A table of crystals that contain zinc and their volume per atom, formation energy and band gap

This table collects 11 crystals that contain zinc together with their volume per atom, formation energy and band gap. The values come from calculations with r2SCAN+SOC, run in the unnamed plane-wave code. The mean atomic mass only depends on which atoms are in the formula, so it is not part of the calculated results.

```
crystal                volume per atom (Å³)  formation energy (eV/atom)  mean atomic mass (u)  band gap (eV)
ZnHgSe2 (Cm)                           25.8                     -0.5393                 106.0          0.345
ZnBeTe2 (I-42d)                        25.4                     -0.4979                  82.4          2.096
ZnSiSbAs (I2_12_12_1)                  24.4                     -0.1154                  72.5          0.542
Cu2ZnSnSe4 (I-42m)                     23.1                     -0.4683                  78.4          0.000
HfZnCu2Se4 (I-42m)                     22.9                     -0.7442                  85.9          1.165
Zn6Te5Se (C2/m)                        22.8                     -0.2656                  92.4          0.000
Li2ZnSiSe2S2 (C2)                      20.7                     -1.0650                  41.2          2.694
HfZn3Al2Ga (C2/m)                      17.8                     -0.1701                  71.2          0.000
HfZn3AlGa2 (C2/m)                      17.7                     -0.1835                  77.3          0.000
ZnCu (CsCl type)                       12.4                     -0.1017                  64.5          0.000
ZnWN2 (P6_3/mmc)                        9.8                     -0.3943                  69.3          0.489
```

Crystals with a larger volume per atom mostly have a higher mean atomic mass as well. The trend is not followed by ZnSiSbAs and Zn6Te5Se. The volume per atom of ZnSiSbAs is larger (24.4 Å³, against 22.8 Å³ for Zn6Te5Se), while the mean atomic mass of ZnSiSbAs, at 72.5 u, is lower than the 92.4 u of Zn6Te5Se. If you take only the 5 crystals that contain selenium, their volume per atom averages 23.1 Å³, compared with 17.9 Å³ for the rest.